This table holds calculated values of band gaps for 10 crystals of space group R3m. The calculations used LDA and were run in GPAW with local orbitals. The crystal structures had been relaxed with r2SCAN before these calculations. Mean atomic masses are taken from the formulas and do not depend on the calculations.

| crystal | mean atomic mass (u) | band gap (eV) |
|---|---|---|
| CdPbTeS | 119.8 | 0.20 |
| Sn4SeSO6 | 56.8 | 1.53 |
| CaAlSbS | 55.2 | 1.35 |
| Zn3HgSeS3 | 71.5 | 0.84 |
| Zn3BeSeS3 | 47.5 | 2.22 |
| MgZn3SeS3 | 49.4 | 1.84 |
| Zn3CdSeS3 | 60.5 | 1.28 |
| GaInP2 | 61.6 | 0.54 |
| ZnAlSbS | 61.5 | 0.00 |
| AlHgSbS | 95.3 | 0.00 |

Crystals with a larger band gap mostly have a lower mean atomic mass. An exception appears between Zn3HgSeS3 (band gap 0.84 eV, mean atomic mass 71.5 u) and ZnAlSbS (band gap 0.00 eV, mean atomic mass 61.5 u). The band gap is larger for Zn3HgSeS3, but its mean atomic mass is higher. Crystals that contain selenium (5 in the table) reach a mean band gap of 1.54 eV, compared with 0.42 eV for the rest. As usual for LDA, the calculated band gaps are likely smaller than measured ones.